**Calculated surface energy and mean nearest-neighbour distance of films that contain nitrogen**

In a series of SevenNet 0.13.0 calculations with SevenNet-l3i5, the surface energy and mean nearest-neighbour distance were determined for 12 films that contain nitrogen, and the table summarizes the outcome.

<table>
<tr><th>crystal</th><th>crystal structure</th><th>film</th><th>surface energy (J/m²)</th><th>mean nearest-neighbour distance (Å)</th></tr>
<tr><td>TaN(11-20)</td><td>WC type</td><td>5.9 Å</td><td>2.71</td><td>2.1139</td></tr>
<tr><td>Nb2WCN2(010)</td><td>Amm2</td><td>8.8 Å</td><td>2.30</td><td>2.1478</td></tr>
<tr><td>YAl2N3(10-10)</td><td>P-3m1</td><td>8.1 Å</td><td>2.25</td><td>1.9419</td></tr>
<tr><td>Si2N2O(010)</td><td>Cmc2_1</td><td>11.1 Å</td><td>2.08</td><td>1.6583</td></tr>
<tr><td>SiGeN2O(010)</td><td>Cc</td><td>8.5 Å</td><td>1.84</td><td>1.6886</td></tr>
<tr><td>ZrHfTiN3(010)</td><td>Imm2</td><td>4.4 Å</td><td>1.27</td><td>2.0604</td></tr>
<tr><td>Hf2SN2(11-20)</td><td>P6_3/mmc</td><td>7.1 Å</td><td>1.22</td><td>2.1674</td></tr>
<tr><td>SrVN2(010)</td><td>P2_1/c</td><td>11.0 Å</td><td>0.90</td><td>1.9856</td></tr>
<tr><td>Ca2BrN(11-20)</td><td>R-3m</td><td>5.5 Å</td><td>0.74</td><td>2.4806</td></tr>
<tr><td>NbNO(100)</td><td>I4_1md</td><td>3.9 Å</td><td>0.48</td><td>1.9493</td></tr>
<tr><td>GaIn2As2N(100)</td><td>I-4m2</td><td>4.0 Å</td><td>0.42</td><td>2.2629</td></tr>
<tr><td>AlNO4(100)</td><td>I-4</td><td>4.6 Å</td><td>−0.73</td><td>1.4202</td></tr>
</table>

In the present set, the surface energy varies without any clear dependence on the mean nearest-neighbour distance.